# Table of density of states near the Fermi level and Fermi velocity for crystals of space group P-3m1

The table lists the density of states near the Fermi level and Fermi velocity of 6 crystals of space group P-3m1, as calculated with rev-vdW-DF2 in VASP. Structural relaxation had been carried out separately, with PBEsol, prior to these calculations. Unlike the other columns, the mean atomic mass follows from the formula alone.

```
crystal  mean atomic mass (u)  DOS within 0.2 eV of the Fermi level (states/eV per atom)  mean Fermi velocity (×10⁵ m/s)
InCuSn2                 103.9                                                       0.36                             9.3
TaMoN2                   76.2                                                       0.39                             6.2
InAgSn2                 115.0                                                       0.40                             8.9
InPdSn2                 114.7                                                       0.40                             7.3
CrMoC2                   43.0                                                       0.45                             3.0
InAuSn2                 137.3                                                       0.36                             9.3
```

Where the Fermi velocity is higher, the density of states near the Fermi level is usually lower. Not all crystals follow this pattern. For InAgSn2, the Fermi velocity is 8.9 ×10⁵ m/s and thus higher than the 6.2 ×10⁵ m/s of TaMoN2, while the density of states near the Fermi level of InAgSn2 (0.40 states/eV per atom) is higher than that of TaMoN2 (0.39 states/eV per atom).